Here we collect 14 point defects in crystals that contain hafnium. For each one the table gives the maximum shift of a host atom, defect formation energy and outward shift of the neighbours, calculated with SevenNet-0 using SevenNet 0.13.0.

```
crystal     crystal structure                                                defect  max. shift of a host atom (Å)  defect formation energy (eV)  mean outward shift of neighbours (Å)
HfTi2                   P-3m1  Ti vacancy (next to 3 Hf and 9 Ti), cell of 23 atoms                          0.183                         1.917                                -0.063
Hf2TiNbO8                Pmmm   O vacancy (next to 2 Hf and 1 Nb), cell of 35 atoms                          0.151                         6.231                                -0.036
ZrHfSnSe6                   –            Hf-on-Zr antisite, sheet, cell of 36 atoms                          0.028                        -0.050                                -0.025
HfTiCo2Sb2                R3m     Hf-on-Sb antisite (4-fold site), cell of 24 atoms                          0.075                         1.590                                -0.012
Hf3Ti2Ga3            P6_3/mcm                   Ga-on-Hf antisite, cell of 32 atoms                          0.067                         0.432                                 0.001
ZrHf2CN2               I4/mmm                           C vacancy, cell of 29 atoms                          0.085                         1.555                                 0.020
Hf5CN4                   R-3m             N vacancy (site 1 of 2), cell of 29 atoms                          0.070                         3.516                                 0.023
Hf3TiN4                  Pmm2            Hf vacancy (site 1 of 3), cell of 31 atoms                          0.095                         3.678                                 0.079
HfTiN2                   Cmmm            Ti vacancy (site 1 of 2), cell of 23 atoms                          0.111                         3.029                                 0.087
Zr3HfTi2N6              P-3m1                          Ti vacancy, cell of 47 atoms                          0.123                         3.572                                 0.118
HfCdO3                    R3c                           O vacancy, cell of 69 atoms                          0.286                         4.470                                 0.150
Ba2Hf7O16                 R-3            Hf vacancy (6-fold site), cell of 24 atoms                          0.215                        17.258                                 0.203
Zr2HfTiO8                Cmm2             O vacancy (site 2 of 4), cell of 23 atoms                          0.317                         5.476                                 0.226
MgHf2ZnO6                  R3            Hf vacancy (site 1 of 2), cell of 39 atoms                          0.497                        15.789                                 0.230
```

The defect formation energy ranges from -0.050 eV for the Hf-on-Zr antisite in ZrHfSnSe6 up to 17.258 eV for the Hf vacancy in Ba2Hf7O16. On the whole, a larger maximum shift of a host atom goes with a higher defect formation energy in this table. Expect some exceptions. Compare the Ti vacancy in HfTi2 with the Hf vacancy in Hf3TiN4: the Ti vacancy in HfTi2 has a larger maximum shift of a host atom (0.183 Å versus 0.095 Å), and still its defect formation energy of 1.917 eV is lower than the 3.678 eV of the Hf vacancy in Hf3TiN4.

All defects here are neutral. Their energies refer to atoms exchanged with the pure elements.